## Calculated substitution energy, change in volume per atom and distance to the site's neighbours of bismuth-doped crystals

Calculations with MACE-MPA-0 in MACE give the substitution energy, change in volume per atom and distance to the site's neighbours of the 8 bismuth-doped crystals listed here.

\begin{tabular}{lrrrrr}
\hline
crystal & crystal structure & defect & substitution energy (eV) & change in volume (\%) & mean distance to neighbours (Å) \\
\hline
La2Sb & I4/mmm & Bi-doped, cell of 30 atoms & 0.5 & 0.50 & 3.432 \\
Al & hcp & Bi-doped, cell of 48 atoms & 1.5 & 2.70 & 3.021 \\
CdHg3Te2Se2 & Cmm2 & Bi-doped, cell of 32 atoms & 1.1 & 0.23 & 2.861 \\
Zn3Cd3Se2S4 & P3m1 & Bi-doped, cell of 36 atoms & 1.5 & 1.40 & 2.821 \\
Si5Sn & I-4m2 & Bi-doped, cell of 30 atoms & 0.8 & 0.33 & 2.679 \\
ZrO2 & P2\_1/c & Bi-doped, cell of 48 atoms & 7.2 & 1.87 & 2.353 \\
Mg2Zr3O8 & P6\_3mc & Bi-doped, cell of 26 atoms & 7.1 & 2.45 & 2.291 \\
SiGe5N8 & R-3m & Bi-doped, cell of 28 atoms & 3.1 & 6.09 & 2.142 \\
\hline
\end{tabular}

Of the crystals in the table, Bi-doped ZrO2 has the highest substitution energy at 7.2 eV, and Bi-doped La2Sb has the lowest, at 0.5 eV. On the whole, the crystals whose distance to the site's neighbours is larger are those whose substitution energy is lower. The trend does not hold everywhere. Compared with Bi-doped Si5Sn, Bi-doped Al has a larger distance to the site's neighbours (3.021 Å against 2.679 Å), but its substitution energy is higher (1.5 eV against 0.8 eV). The energies assume neutral defects and take the pure elements as the source and sink of the exchanged atoms.